Summary of computed formation energy and effective electron mass for crystals of space group Pmm2

Listed below are the formation energy and effective electron mass of 6 crystals of space group Pmm2, each computed at the PBEsol level with VASP 6.6.1. Calculations of this kind do not show whether all of these crystals can be made, and some of them exist only on paper.

```json
[
  {"crystal": "Ba2Sr3CdO6", "formation energy (eV/atom)": -2.4391, "electron mass (mₑ)": 0.415},
  {"crystal": "Cs2Pb2I3Br3", "formation energy (eV/atom)": -1.2782, "electron mass (mₑ)": 0.353},
  {"crystal": "Al3Ga3As2P4", "formation energy (eV/atom)": -0.4407, "electron mass (mₑ)": 0.334},
  {"crystal": "Cd4Te2SeS", "formation energy (eV/atom)": -0.4577, "electron mass (mₑ)": 0.053},
  {"crystal": "Ga3AlAs4", "formation energy (eV/atom)": -0.3432, "electron mass (mₑ)": 0.048},
  {"crystal": "Al2In2SbAs3", "formation energy (eV/atom)": -0.2310, "electron mass (mₑ)": 0.043}
]
```

The formation energy tended to be lower where the effective electron mass was larger, with some exceptions. Compared with Cd4Te2SeS, Al3Ga3As2P4 had a larger effective electron mass (0.334 mₑ against 0.053 mₑ) but a higher formation energy (-0.4407 eV/atom against -0.4577 eV/atom), contrary to the trend.